Crystals that contain aluminium: density and mean nearest-neighbour distance

Calculated with MACE-MPA-0 in MACE 0.3.16: density and mean nearest-neighbour distance for 14 crystals that contain aluminium. The mean atomic mass is fixed by the formula and is not a result of the runs. Whether each crystal can be made is not shown by calculations of this kind, and some are known only on paper.

<table>
<tr><th>crystal</th><th>structure</th><th>density (g/cm³)</th><th>mean nearest-neighbour distance (Å)</th><th>mean atomic mass (u)</th></tr>
<tr><td>Hf2AlGa</td><td>Cmmm</td><td>10.20</td><td>2.95</td><td>113.42</td></tr>
<tr><td>AlGa2As3</td><td>Cm</td><td>4.60</td><td>2.48</td><td>65.20</td></tr>
<tr><td>Al3InAs4</td><td>I4/mmm</td><td>5.20</td><td>2.64</td><td>61.93</td></tr>
<tr><td>AlGa4AsP4</td><td>Imm2</td><td>3.92</td><td>2.39</td><td>50.47</td></tr>
<tr><td>KNa3Al2In2</td><td>P-4m2</td><td>3.21</td><td>3.17</td><td>48.96</td></tr>
<tr><td>LaAlO3</td><td>P6_3/mmc</td><td>5.15</td><td>1.98</td><td>42.78</td></tr>
<tr><td>CaAl8CdCo2</td><td>Cmmm</td><td>3.71</td><td>2.53</td><td>40.52</td></tr>
<tr><td>Al2Ga2P3N</td><td>R3m</td><td>3.36</td><td>2.23</td><td>37.54</td></tr>
<tr><td>Ga3AlN4</td><td>Pmc2_1</td><td>5.30</td><td>1.93</td><td>36.52</td></tr>
<tr><td>Al3Ga2InN6</td><td>Cm</td><td>4.94</td><td>1.93</td><td>34.94</td></tr>
<tr><td>AlCuO2</td><td>Pna2_1</td><td>4.47</td><td>1.86</td><td>30.63</td></tr>
<tr><td>Al4AsPN2</td><td>Pm</td><td>3.23</td><td>2.04</td><td>30.23</td></tr>
<tr><td>K2ZrAlBO6</td><td>R3m</td><td>3.09</td><td>1.83</td><td>27.56</td></tr>
<tr><td>ScAl7N8</td><td>Cm</td><td>3.24</td><td>1.91</td><td>21.62</td></tr>
</table>

The largest mean nearest-neighbour distance belongs to KNa3Al2In2 (3.17 Å), the smallest mean nearest-neighbour distance to K2ZrAlBO6 (1.83 Å). On the whole, mean nearest-neighbour distance follows mean atomic mass: the higher the mean atomic mass, the larger the mean nearest-neighbour distance, with exceptions. One exception: the mean atomic mass of AlGa2As3 is higher than that of KNa3Al2In2, 65.20 u against 48.96 u, yet its mean nearest-neighbour distance, 2.48 Å, is smaller than 3.17 Å.